Density of states near the Fermi level and defect formation energy in point defects in crystals that contain silver, calculated values

The density of states near the Fermi level and defect formation energy of 14 point defects in crystals that contain silver are given below. Each value is a calculated result. The calculations used PBEsol in GPAW 26.7.0.

```
crystal      crystal structure                                                                   defect  DOS within 0.4 eV of the Fermi level (states/eV per atom)  defect formation energy (eV)
Cu3Ag2Se4                P-43m                        Cu-on-Ag antisite (site 2 of 2), cell of 36 atoms                                                      0.635                        −0.640
Li3Ag                    Fm-3m                                         H interstitial, cell of 33 atoms                                                      0.347                        −0.288
AlCu2Ag2                  I4mm                               Cu vacancy (8-fold site), cell of 24 atoms                                                      0.276                         0.515
Al3Cu2Ag                  P2/m               Al vacancy (next to 4 Ag, 6 Al and 2 Cu), cell of 35 atoms                                                      0.317                         0.592
CaAg                      Cmcm                                      Ag-on-Ca antisite, cell of 24 atoms                                                      0.510                         0.618
MgAg2                     Cmcm                                             Ag vacancy, cell of 35 atoms                                                      0.330                         0.675
YAg                  CsCl type                                             Ag vacancy, cell of 31 atoms                                                      0.864                         0.774
Hf4Al6AgAu                C2/m  Au-on-Hf antisite (next to 2 Ag, 9 Al, 1 Au and 4 Hf), cell of 36 atoms                                                      0.558                         0.790
ZnAg3               Cu3Au type                                             Ag vacancy, cell of 31 atoms                                                      0.277                         0.813
Li4InAg2Bi                 R3m              Ag vacancy (next to 1 Bi, 3 In and 10 Li), cell of 31 atoms                                                      0.269                         1.051
Mg6AgAu                 P4/mmm                                             Ag vacancy, cell of 31 atoms                                                      0.339                         1.173
Al3Cu3AgPt5               P2/m                     Cu vacancy (next to 4 Al and 8 Pt), cell of 23 atoms                                                      0.242                         1.176
Ta3Ag                    Pm-3n                                             Ag vacancy, cell of 31 atoms                                                      1.076                         2.577
HfAgGe                  I4/mmm                                        Hf interstitial, cell of 31 atoms                                                      0.360                         3.658
```

Of all crystals here, the Ag vacancy in Ta3Ag has the highest density of states near the Fermi level. Its value is 1.076 states/eV per atom. The lowest density of states near the Fermi level is that of the Cu vacancy in Al3Cu3AgPt5, at 0.242 states/eV per atom. Knowing the defect formation energy does not help to predict the density of states near the Fermi level for these crystals.